Crystals of space group R3m that contain arsenic: calculated formation energy, density and mean nearest-neighbour distance

The table lists the formation energy, density and mean nearest-neighbour distance of 11 crystals of space group R3m that contain arsenic, calculated with PBE in Quantum ESPRESSO.

<table>
<tr><th>crystal</th><th>formation energy (eV/atom)</th><th>density (g/cm³)</th><th>mean nearest-neighbour distance (Å)</th></tr>
<tr><td>Ga5As2P3</td><td>-0.3894</td><td>4.470</td><td>2.407</td></tr>
<tr><td>Al2Ga2SbAs3</td><td>-0.3175</td><td>4.441</td><td>2.507</td></tr>
<tr><td>AlGa2In2As5</td><td>-0.3017</td><td>4.924</td><td>2.522</td></tr>
<tr><td>Ga5SbAs2P2</td><td>-0.3000</td><td>4.761</td><td>2.450</td></tr>
<tr><td>Ga5Sb2As2P</td><td>-0.2397</td><td>5.023</td><td>2.496</td></tr>
<tr><td>In5As3P2</td><td>-0.2347</td><td>5.054</td><td>2.619</td></tr>
<tr><td>In4SbAsP2</td><td>-0.1730</td><td>5.021</td><td>2.639</td></tr>
<tr><td>GaIn7Sb7As</td><td>-0.1210</td><td>5.353</td><td>2.803</td></tr>
<tr><td>Al5Ga3B2As10</td><td>-0.1004</td><td>4.209</td><td>2.371</td></tr>
<tr><td>GaSb3As4</td><td>0.0308</td><td>4.379</td><td>2.640</td></tr>
<tr><td>InBSbAs</td><td>0.2188</td><td>5.627</td><td>2.296</td></tr>
</table>

Sorting the crystals by formation energy does not produce any clear ordering in density. With 5.627 g/cm³, InBSbAs shows the highest density of the crystals listed, whereas Al5Ga3B2As10 shows the lowest density, 4.209 g/cm³.